**Crystals that contain germanium, density of states near the Fermi level and Fermi velocity from calculation**

For 11 crystals that contain germanium, the density of states near the Fermi level and Fermi velocity given below were calculated with PBE using FLEUR. Before these calculations, the structures were relaxed with PBEsol. Unlike the other quantities, the mean atomic mass is taken from the formula rather than calculated.

<table>
<tr><th>crystal</th><th>DOS within 0.2 eV of the Fermi level (states/eV per atom)</th><th>mean atomic mass (u)</th><th>mean Fermi velocity (×10⁵ m/s)</th></tr>
<tr><td>GeSn (I-4m2)</td><td>0.43</td><td>95.67</td><td>12.5</td></tr>
<tr><td>Ge2SnAs (Pmm2)</td><td>0.39</td><td>84.72</td><td>9.6</td></tr>
<tr><td>LiPd2Ge (Heusler)</td><td>0.44</td><td>73.10</td><td>7.2</td></tr>
<tr><td>GePb2C (R3m)</td><td>0.26</td><td>124.76</td><td>5.6</td></tr>
<tr><td>ZrTaGe2 (R-3m)</td><td>0.53</td><td>104.36</td><td>4.5</td></tr>
<tr><td>Mo2GeC (P-6m2)</td><td>0.41</td><td>69.14</td><td>4.4</td></tr>
<tr><td>GeSn2C (R3m)</td><td>0.19</td><td>80.52</td><td>4.3</td></tr>
<tr><td>V2SiGe (Pmmm)</td><td>0.70</td><td>50.65</td><td>4.1</td></tr>
<tr><td>RuWGe2 (Heusler)</td><td>1.11</td><td>107.54</td><td>3.6</td></tr>
<tr><td>TiMoGe (R3m)</td><td>0.88</td><td>72.15</td><td>1.9</td></tr>
<tr><td>Co2MoGe (Heusler)</td><td>1.48</td><td>71.61</td><td>1.6</td></tr>
</table>

Of the crystals listed, Co2MoGe has the highest density of states near the Fermi level (1.48 states/eV per atom) and GeSn2C the lowest density of states near the Fermi level (0.19 states/eV per atom). The density of states near the Fermi level broadly runs against the Fermi velocity: crystals whose Fermi velocity is higher mostly have a lower density of states near the Fermi level. GeSn departs from this: its Fermi velocity is higher than that of GeSn2C (12.5 ×10⁵ m/s against 4.3 ×10⁵ m/s), yet its density of states near the Fermi level is higher (0.43 states/eV per atom against 0.19 states/eV per atom). For the 3 crystals that contain carbon, the mean density of states near the Fermi level is 0.29 states/eV per atom, against 0.74 states/eV per atom for the others.